## Table of density and band gap for crystals that contain indium

For 9 crystals that contain indium, we calculated the density and band gap with PBE+D3(BJ) in SIESTA, and the results are listed in the table. The mean atomic mass in the table is not a calculated result. It follows directly from the chemical formula.

| crystal | structure | density (g/cm³) | mean atomic mass (u) | band gap (eV) |
|---|---|---|---|---|
| AlInCu2O4 | P-3m1 | 5.75 | 42 | 0.59 |
| GaInO3 | Cm | 6.24 | 47 | 0.96 |
| AlInCu2S4 | I-4 | 4.17 | 50 | 1.03 |
| InCuO2 | P6_3/mmc | 6.22 | 53 | 0.24 |
| GaInAsP | Pmm2 | 4.92 | 73 | 0.34 |
| InS | P-6m2 | 4.63 | 73 | 0.69 |
| GaIn3As4 | R3m | 5.35 | 89 | 0.00 |
| GaIn4Sb3P2 | R3m | 5.26 | 96 | 0.00 |
| Ga3In3Sb4As2 | Cm | 5.48 | 99 | 0.00 |

As a rule, the crystals with a larger band gap have a lower mean atomic mass, though the rule is not strict. AlInCu2S4 and AlInCu2O4 run against this: AlInCu2S4 has the larger band gap (1.03 eV against 0.59 eV), yet its mean atomic mass is higher (50 u against 42 u). The mean band gap is 0.11 eV for the 3 crystals that contain arsenic and 0.58 eV for all the others.

Keep in mind that such calculations say nothing about whether every one of these crystals can actually be made, and some are known only on paper.